**Survey of palladium-doped crystals: maximum atomic spin moment, maximum gap near the Fermi level and distance to the site's neighbours**

Calculations with PBEsol in the unnamed code give the maximum atomic spin moment, maximum gap near the Fermi level and distance to the site's neighbours of the 8 palladium-doped crystals listed below.

| crystal | crystal structure | defect | max. spin moment of an atom (μB) | max. gap near the Fermi level (eV) | mean distance to neighbours (Å) |
|---|---|---|---|---|---|
| CdS | zinc blende | Pd-doped, cell of 32 atoms | 0.792 | 0.3 | 2.384 |
| ZnS | wurtzite | Pd-doped, cell of 36 atoms | 0.760 | 1.4 | 2.369 |
| CaF2 | fluorite | Pd-doped, cell of 24 atoms | 1.444 | 3.4 | 2.345 |
| LiF | rock salt | Pd-doped, cell of 54 atoms | 0.746 | 2.9 | 2.256 |
| ZnO | wurtzite | Pd-doped, cell of 36 atoms | 1.085 | 0.2 | 2.135 |
| In2O3 | R-3c | Pd-doped, cell of 30 atoms | 0.493 | 0.8 | 2.111 |
| Si3N4 | P6_3/m | Pd-doped, cell of 42 atoms | 0.634 | 2.5 | 1.985 |
| Ta2O5 | Cmmm | Pd-doped, cell of 28 atoms | 0.214 | 0.9 | 1.961 |

The distance to the site's neighbours ranges from 1.961 Å for Pd-doped Ta2O5 to 2.384 Å for Pd-doped CdS. In general, the distance to the site's neighbours is larger where the maximum atomic spin moment is larger, though not in every case. Pd-doped CaF2 and Pd-doped CdS go against the tendency. With 1.444 μB against 0.792 μB, the maximum atomic spin moment of Pd-doped CaF2 is larger, while its distance to the site's neighbours, 2.345 Å, is smaller than that of Pd-doped CdS, 2.384 Å. Pd-doped ZnO and Pd-doped ZnS also break the trend. The maximum atomic spin moment of Pd-doped ZnO is larger (1.085 μB vs. 0.760 μB), but its distance to the site's neighbours is smaller (2.135 Å vs. 2.369 Å). Among the 3 crystals that contain oxygen, the mean distance to the site's neighbours is 2.069 Å. The other crystals give a mean of 2.268 Å.